This table holds calculated values of the volume per atom, density and Debye temperature for 12 crystals with the antifluorite structure. The calculations were done in the chgnet package at the CHGNet 0.3.0 level.

```
crystal  volume per atom (Å³)  density (g/cm³)  elastic Debye temperature (K)
Mg2Si                    21.5             1.98                         244.07
Rb2S                     39.8             2.82                         123.42
Mg2Ge                    22.1             3.04                         270.10
Mg2Cu                    20.2             3.07                         240.85
Mg2Ni                    19.2             3.09                         286.89
Rb2Te                    53.1             3.11                          89.45
Rb2Se                    44.4             3.12                         144.15
Mg2Sn                    26.4             3.51                         123.59
Mg2Pd                    21.3             4.03                         197.09
Mg2Pb                    27.9             5.07                          45.68
Al2Au                    18.5             7.51                         103.04
Ga2Au                    20.0             9.33                          80.20
```

Crystals with a higher Debye temperature mostly have a lower density, although this is a tendency rather than a strict rule. Not every pair follows this. Although Mg2Ni has a higher Debye temperature than Rb2S (286.89 K against 123.42 K), its density is higher (3.09 g/cm³ against 2.82 g/cm³). The highest Debye temperature in the table belongs to Mg2Ni (286.89 K). The lowest Debye temperature belongs to Mg2Pb (45.68 K). If we separate out the 7 crystals that contain magnesium, their Debye temperature averages 201.18 K. For the rest, the average is 108.05 K. For Mg2Si 244.07 K, Mg2Ge 270.10 K, Mg2Sn 123.59 K, Mg2Pb 45.68 K, which differ only in one element from the same group, there is no consistent rise or fall in the Debye temperature.